# Volume per atom, maximum zone-centre phonon frequency without LO shift and minimum optical phonon frequency across a set of crystals of four elements

Each row of the table belongs to one of 8 crystals of four elements and gives volume per atom, maximum zone-centre phonon frequency without LO shift and minimum optical phonon frequency, calculated with PBE in VASP.

| crystal | structure | volume per atom (Å³) | max. phonon at Γ, no LO shift (cm⁻¹) | min. optical phonon at Γ (cm⁻¹) |
|---|---|---|---|---|
| HfWCN | P4/mmm | 11.1 | 564.00 | 84 |
| AlGa3As2P2 | Cm | 22.2 | 414.74 | 66 |
| NaMgBO3 | C2/c | 10.3 | 1219.27 | 56 |
| Al2InSb2As | P3m1 | 29.9 | 314.35 | 36 |
| ZnHgTeS | P3m1 | 28.2 | 270.28 | 31 |
| Sc2GaInSe6 | P-3m1 | 26.7 | 307.09 | 27 |
| Mg2HgTe2S | P3m1 | 31.2 | 331.71 | 26 |
| Li2TaSbO6 | P4/m | 11.5 | 838.19 | -184 |

The volume per atom is largest for Mg2HgTe2S (31.2 Å³) and smallest for NaMgBO3 (10.3 Å³). Crystals with a higher maximum zone-centre phonon frequency without LO shift mostly have a smaller volume per atom, though not without exceptions. Against the trend, the volume per atom of Mg2HgTe2S (31.2 Å³) is larger than that of ZnHgTeS (28.2 Å³), even though the maximum zone-centre phonon frequency without LO shift of Mg2HgTe2S is higher, 331.71 cm⁻¹ against 270.28 cm⁻¹.

PBE usually gives volumes slightly larger than measured, and so densities slightly too low. Reading the table: each phonon frequency listed with a minus sign is imaginary. Where one appears, the structure is not stable as given. These calculations say nothing about whether each crystal can be made, and a few exist only on paper.